**Computed minimum optical phonon frequency and mean nearest-neighbour distance of crystals of space group P-6m2**

For 8 crystals of space group P-6m2 the minimum optical phonon frequency and mean nearest-neighbour distance were computed with PBE, using GPAW, and the results are listed below.

| crystal | min. optical phonon at Γ (cm⁻¹) | mean nearest-neighbour distance (Å) |
|---|---|---|
| Cs3IBr2 | 26.62 | 3.7499 |
| Li6BiP | 78.47 | 2.5653 |
| Co3Pd | 84.58 | 2.5011 |
| RbBa2PCl2 | 31.67 | 3.2675 |
| NaAuHg | 38.62 | 2.9907 |
| KBa2PCl2 | 37.59 | 3.2101 |
| BaLiAs | 74.63 | 2.9183 |
| Ti2PBr | 145.63 | 2.5450 |

The mean nearest-neighbour distance and the minimum optical phonon frequency broadly run in opposite directions here. A larger mean nearest-neighbour distance usually means a lower minimum optical phonon frequency, though not in every case. Ti2PBr and Co3Pd are a case where the trend breaks. Although Ti2PBr has the larger mean nearest-neighbour distance, at 2.5450 Å versus 2.5011 Å, its minimum optical phonon frequency is higher, at 145.63 cm⁻¹ versus 84.58 cm⁻¹. Li6BiP and Ti2PBr have nearly the same mean nearest-neighbour distance (2.5653 Å and 2.5450 Å), but their minimum optical phonon frequencies differ clearly, at 78.47 cm⁻¹ and 145.63 cm⁻¹.